Calculated volume per atom and density for crystals that contain antimony

For 16 crystals that contain antimony, the volume per atom and density were calculated with r2SCAN+D3(BJ), using VASP, and are collected in the following table.

\begin{tabular}{lrr}
\hline
crystal & volume per atom (Å³) & density (g/cm³) \\
\hline
TaSbC2 (P6\_3mc) & 18.4 & 7.356 \\
BiSb3Te6 (Pm) & 33.7 & 6.604 \\
Bi3SbS6 (Cm) & 25.8 & 6.059 \\
ScSbTe2Se (R3m) & 29.2 & 5.691 \\
BiSbS3 (Cm) & 25.2 & 5.623 \\
AlGa3Sb4 (R3m) & 28.6 & 5.250 \\
GaAlSb2 (P-4m2) & 28.8 & 4.906 \\
BiSb3S8 (Cm) & 23.8 & 4.826 \\
TiSb2O6F2 (P-3m1) & 13.6 & 4.730 \\
Sb2Se5 (C2/m) & 32.6 & 4.652 \\
AlSb (Pa-3) & 26.6 & 4.644 \\
BSbP2 (P3m1) & 17.6 & 4.588 \\
AlInSbP (R3m) & 27.1 & 4.513 \\
Al3Sb2As (I-4m2) & 26.8 & 4.120 \\
Al4Sb3As3P4 (R3m) & 23.7 & 4.118 \\
Al3SbAs2 (Imm2) & 24.6 & 3.969 \\
\hline
\end{tabular}

- No clear relation between the volume per atom and the density can be seen in this table.
- For the density, the mean atomic mass (in u) is divided by the volume per atom (in Å³), and the quotient is multiplied by 1.6605 to obtain g/cm³.
- A mean density of 4.069 g/cm³ is found for the 3 crystals that contain arsenic, compared with 5.342 g/cm³ for the rest.